**Calculated elastic constant C33, minimum optical phonon frequency, elastic constant C11 and density for crystals that contain nickel**

The values of elastic constant C33, minimum optical phonon frequency, elastic constant C11 and density shown here for 14 crystals that contain nickel were obtained from calculations with PET-OMAD-S, run in UPET.

```
crystal,C33 (GPa),min. optical phonon at Γ (cm⁻¹),C11 (GPa),density (g/cm³)
NiRu2Mo (P-6m2),479,103.5,420,11.208
NiCu (R-3m),334,133.7,327,9.436
NiCu (P4/mmm),238,193.3,315,9.434
NiCuSn (I4/mmm),181,93.2,164,9.267
HfNi2Si2 (I4/mmm),255,141.9,242,8.819
LuNi2B2C (I4/mmm),323,109.2,273,8.781
NiCuSb2 (P-3m1),153,116.5,147,8.484
ZrNiRuSi2 (I-4m2),308,141.1,256,7.134
Co3NiSi4 (R3),369,179.9,377,6.781
NiS (NiAs type),197,97.1,183,5.914
Al3Ni2 (P-3m1),284,199.7,241,4.881
MgNiO3 (R-3),245,260.3,313,4.665
SrNiCl6 (R-3m),84,-40.3,18,3.243
K2NiCl4 (P4/mmm),22,72.7,29,2.377
```

Among these crystals, NiRu2Mo has the highest elastic constant C11, 420 GPa, and SrNiCl6 has the lowest, 18 GPa. In most pairs of crystals, the one with the higher elastic constant C11 also has the higher elastic constant C33. The comparison of NiCu (P4/mmm) with ZrNiRuSi2 runs against the tendency: the elastic constant C11 of NiCu (P4/mmm) is higher (315 GPa against 256 GPa), whereas its elastic constant C33 is lower (238 GPa against 308 GPa). The phonon frequencies are tabulated below. Negative values in the table represent imaginary frequencies, so a structure that shows them is not stable as given.